Calculated lattice parameters a of crystals of space group I4/mmm that contain nitrogen

This table covers 14 crystals of space group I4/mmm that contain nitrogen. Their lattice parameters a were obtained from calculations with LAK in VASP 6.6.1. The column for mean atomic mass reflects only the formula of each crystal, not any calculated property.

| crystal | mean atomic mass (u) | a (Å) |
|---|---|---|
| CrN | 33.00 | 2.9799 |
| Ti2MoN3 | 38.95 | 3.0459 |
| Ti2WN3 | 53.60 | 3.0464 |
| Ti2NbN3 | 38.44 | 3.0735 |
| Ti2Nb3N5 | 44.45 | 3.0879 |
| HfTi2N3 | 52.71 | 3.0972 |
| HfCr2N3 | 54.08 | 3.1037 |
| TaNb2N3 | 68.13 | 3.1381 |
| Hf3Ti2N5 | 70.12 | 3.1485 |
| Hf2Ti3C2N3 | 56.66 | 3.1638 |
| YSc2N3 | 36.81 | 3.3242 |
| Y2Sc2GaN5 | 40.75 | 3.3594 |
| KN2 | 22.37 | 4.0496 |
| Sr2TiBr2N2 | 58.70 | 4.1619 |

No consistent trend connects the lattice parameter a with the mean atomic mass in this table.